## Results for crystals with the rock-salt structure: density and lattice parameter a

This table summarises the density and lattice parameter a of 13 crystals with the rock-salt structure. Each value comes from an r2SCAN calculation run in VASP.

```
crystal  density (g/cm³)  a (Å)
MgSn               4.549   5.93
PdSi               7.012   5.03
HgTe               9.633   6.09
TiSb               6.452   5.59
AsTe               6.552   5.90
YbTe               7.972   6.30
GeAs               6.309   5.38
CdSe               6.885   5.69
InF                5.401   5.48
NiS                5.785   4.71
MoN                8.999   4.33
EuTe               6.643   6.54
TmSb               8.073   6.21
```

Of the crystals listed, HgTe has the highest density (9.633 g/cm³) and MgSn the lowest (4.549 g/cm³). No clear trend links the density to the lattice parameter a across this set.